Here are 14 crystals of space group C2, each with its effective hole mass and maximum zone-centre phonon frequency without LO shift as calculated using PBEsol in VASP 6.6.1.

| crystal | hole mass (mₑ) | max. phonon at Γ, no LO shift (cm⁻¹) |
|---|---|---|
| Si5Ge6Sn | 0.1 | 401 |
| Al2Ga2P3Cl3 | 0.5 | 434 |
| Te8O | 0.8 | 426 |
| ZnAu2SiSe2S2 | 0.6 | 453 |
| ZnSi2SnO7 | 1.9 | 1133 |
| SiGe2SnO8 | 3.2 | 1033 |
| TiSi2O6 | 2.7 | 1093 |
| HfTiSe2S2 | 0.9 | 407 |
| KLiTa2O6 | 1.6 | 775 |
| CaAlInTe2S2 | 0.4 | 456 |
| ZrSi2O6 | 3.8 | 1065 |
| LiV2BiO7 | 1.3 | 902 |
| AlInHgTe2S2 | 0.2 | 434 |
| HfSnSe2S2 | 0.8 | 357 |

Of all the crystals here, ZnSi2SnO7 has the highest maximum zone-centre phonon frequency without LO shift, at 1133 cm⁻¹, and HfSnSe2S2 the lowest maximum zone-centre phonon frequency without LO shift, at 357 cm⁻¹. On the whole, crystals with a larger effective hole mass also have a higher maximum zone-centre phonon frequency without LO shift, though the rule is not strict. The trend is not without exceptions. The effective hole mass of HfTiSe2S2 is larger than that of CaAlInTe2S2, 0.9 mₑ compared with 0.4 mₑ, but the maximum zone-centre phonon frequency without LO shift of HfTiSe2S2 is lower: 407 cm⁻¹ against 456 cm⁻¹. A mean maximum zone-centre phonon frequency without LO shift of 918 cm⁻¹ for the 7 crystals that contain oxygen compares with 420 cm⁻¹ for all the others.